**Effective electron mass, band gap, effective hole mass and volume per atom of crystals that contain oxygen**

Each row holds one of 12 crystals that contain oxygen, together with its effective electron mass, band gap, effective hole mass and volume per atom. The values come from PBE calculations run in CP2K 2026.2.

\begin{tabular}{lrrrr}
\hline
crystal & electron mass (mₑ) & band gap (eV) & hole mass (mₑ) & volume per atom (Å³) \\
\hline
ZrSi2GeO8 (P3) & 0.76 & 4.3 & 2.536 & 19.153 \\
PbZrO3 (P4mm) & 0.32 & 2.2 & 0.574 & 15.107 \\
Ba2ZrHf2TiPb2O12 (Fmmm) & 0.87 & 2.7 & 0.565 & 14.238 \\
CaSO4 (Pmn2\_1) & 0.52 & 5.6 & 3.074 & 13.596 \\
LuGa2InO6 (P-3m1) & 0.25 & 1.5 & 2.225 & 12.268 \\
ZnSiBi2O6 (R3) & 0.59 & 2.8 & 1.427 & 12.150 \\
KYTi2O6 (Amm2) & 1.72 & 2.3 & 1.392 & 12.120 \\
LaCrO3 (cubic perovskite) & 0.54 & 0.5 & 1.764 & 11.932 \\
ZrAl2PbO6 (Imm2) & 1.09 & 2.4 & 1.224 & 10.948 \\
HfTi2SiO8 (Pmmm) & 0.86 & 1.2 & 2.365 & 10.606 \\
SiGeO4 (I-4m2) & 0.36 & 2.8 & 2.630 & 9.945 \\
NaLi7HfO6 (P1) & 0.58 & 4.7 & 2.420 & 9.743 \\
\hline
\end{tabular}

Of all entries, ZrSi2GeO8 has the largest volume per atom (19.153 Å³) and NaLi7HfO6 the smallest (9.743 Å³). Knowing the effective hole mass of a crystal here says little about its volume per atom. Averaged over the 4 crystals that contain zirconium, the volume per atom is 14.861 Å³, against 11.545 Å³ for the rest.